Calculated elastic constant C44, elastic constant C33 and volume per atom of crystals that contain indium

For 8 crystals that contain indium we calculated the elastic constant C44, elastic constant C33 and volume per atom with MACE-MPA-0, using MACE 0.3.16, and collected the results in the table below.

```
crystal,C44 (GPa),C33 (GPa),volume per atom (Å³)
In2CoNi (P4/mmm),71.67,159.5,15.4
InB2As2P (P3m1),23.46,140.4,17.2
InAuPdSn (P3m1),31.47,152.0,22.0
AlInSbN (P3m1),24.57,122.3,22.3
GaInAg2S4 (I-42m),24.13,76.2,23.7
AlIn2SbAs2 (I-4m2),32.36,72.9,29.3
AlGa2In3Sb6 (P3m1),17.70,85.4,32.9
AlIn4Sb5 (R3m),15.25,78.4,34.8
```

AlIn4Sb5 has the largest volume per atom in the table, at 34.8 Å³. The smallest volume per atom belongs to In2CoNi, at 15.4 Å³. The volume per atom and the elastic constant C33 mostly move in opposite directions: a larger volume per atom usually comes with a lower elastic constant C33. AlGa2In3Sb6 and GaInAg2S4 are an example where the tendency fails: the volume per atom of AlGa2In3Sb6 is larger (32.9 Å³ against 23.7 Å³), and still its elastic constant C33, 85.4 GPa, is higher than the 76.2 GPa found for GaInAg2S4. The same happens for AlIn4Sb5 and AlIn2SbAs2. Although AlIn4Sb5 has a larger volume per atom (34.8 Å³, against 29.3 Å³ for AlIn2SbAs2), its elastic constant C33 is higher, at 78.4 GPa compared with 72.9 GPa. The 4 crystals that contain antimony have a mean volume per atom of 29.8 Å³. The others have a mean of 19.6 Å³.